Data on volume per atom and density of states near the Fermi level for elemental crystals

The table below holds the volume per atom and density of states near the Fermi level of 8 elemental crystals, obtained from PBE calculations performed in VASP.

\begin{tabular}{lrrr}
\hline
crystal & structure & volume per atom (Å³) & DOS within 0.2 eV of the Fermi level (states/eV per atom) \\
\hline
Ag & R-3m & 17.8 & 0.3 \\
Ir & Fd-3m & 15.7 & 1.8 \\
Pb & bcc & 32.0 & 0.6 \\
Na & fcc & 36.2 & 0.5 \\
Ga & I-43d & 18.8 & 0.4 \\
Zr & fcc & 23.2 & 1.5 \\
Ga & C2/c & 19.2 & 0.4 \\
Zr & hcp & 23.4 & 1.0 \\
\hline
\end{tabular}

Knowing the volume per atom of a crystal in this table says little about its density of states near the Fermi level. Ir has the highest density of states near the Fermi level in the table at 1.8 states/eV per atom, while Ag has the lowest at 0.3 states/eV per atom.

Compared with measurement, PBE generally yields slightly expanded volumes and thus slightly underestimated densities.